In this experiment 8 crystals of space group Pm that contain sulfur were calculated with PET-OMAD-S+D3(BJ) in UPET, and their lattice parameter b, lattice parameter a and formation energy are set out below. Only the mean atomic mass is not a computed value. It is given by the formula of each crystal.

| crystal | b (Å) | mean atomic mass (u) | a (Å) | formation energy (eV/atom) |
|---|---|---|---|---|
| Bi4Sb4Te6SeS5 | 4.086 | 116.4 | 7.0800 | −0.3061 |
| Mo4Te5S3 | 3.306 | 93.2 | 5.7044 | −0.5334 |
| ZnCd3Se2S2 | 4.052 | 78.1 | 6.7331 | −0.5852 |
| WMoTeSe2S | 3.249 | 99.6 | 5.6128 | −0.5944 |
| Mo4Te2Se5S | 3.270 | 88.8 | 5.6583 | −0.6167 |
| W4SeS7 | 3.131 | 86.6 | 5.4241 | −0.9668 |
| Mo4SeS7 | 3.124 | 57.3 | 5.4085 | −1.0411 |
| Mg3Zn4CdS8 | 3.860 | 44.0 | 6.7246 | −1.0643 |

Of the crystals in the table, Bi4Sb4Te6SeS5 has the largest lattice parameter b, at 4.086 Å, and Mo4SeS7 the smallest, at 3.124 Å. Ranking the table by lattice parameter a reproduces the ranking by lattice parameter b entry for entry. For the 4 crystals that contain molybdenum, the mean lattice parameter b comes to 3.237 Å. The remaining crystals average 3.782 Å.